Here 10 crystals of space group Pm that contain oxygen are compared by their volume per atom, formation energy, density and band gap, each value calculated with r2SCAN as implemented in GPAW 26.7.0.

| crystal | volume per atom (Å³) | formation energy (eV/atom) | density (g/cm³) | band gap (eV) |
|---|---|---|---|---|
| ZrHf2SiO8 | 11.447 | −3.389 | 7.30 | 3.350 |
| CdCu4HgSi2O8 | 12.007 | −1.384 | 6.49 | 0.000 |
| TaNb3O10 | 17.042 | −2.878 | 4.31 | 3.182 |
| Zr2TiPb3O9 | 14.046 | −2.647 | 7.85 | 2.966 |
| MgZnCd2O4 | 13.879 | −1.692 | 5.66 | 0.931 |
| Hf2SiSnO8 | 11.236 | −2.945 | 7.78 | 3.550 |
| Mg2ZnCdS2O2 | 17.046 | −1.636 | 3.93 | 1.863 |
| Mg2ZnCdTeSO2 | 18.861 | −1.414 | 4.60 | 0.205 |
| Hf2TiSiO8 | 10.856 | −3.293 | 7.15 | 2.391 |
| TaNbO5 | 13.738 | −2.984 | 6.11 | 2.179 |

The band gap ranges from 0.000 eV for CdCu4HgSi2O8 up to 3.550 eV for Hf2SiSnO8. If the rows are compared pairwise, the one with the larger band gap usually has the lower formation energy.

Against the tendency, TaNb3O10 combines a larger band gap than Hf2TiSiO8 (3.182 eV against 2.391 eV) with a formation energy that is higher (−2.878 eV/atom against −3.293 eV/atom). Likewise, compare Zr2TiPb3O9 with TaNbO5. The band gap of Zr2TiPb3O9 is larger (2.966 eV versus 2.179 eV), and still its formation energy of −2.647 eV/atom is higher than that of TaNbO5, which is −2.984 eV/atom. Averaged over the 4 crystals that contain cadmium, the band gap comes to 0.750 eV, compared with 2.936 eV for the rest.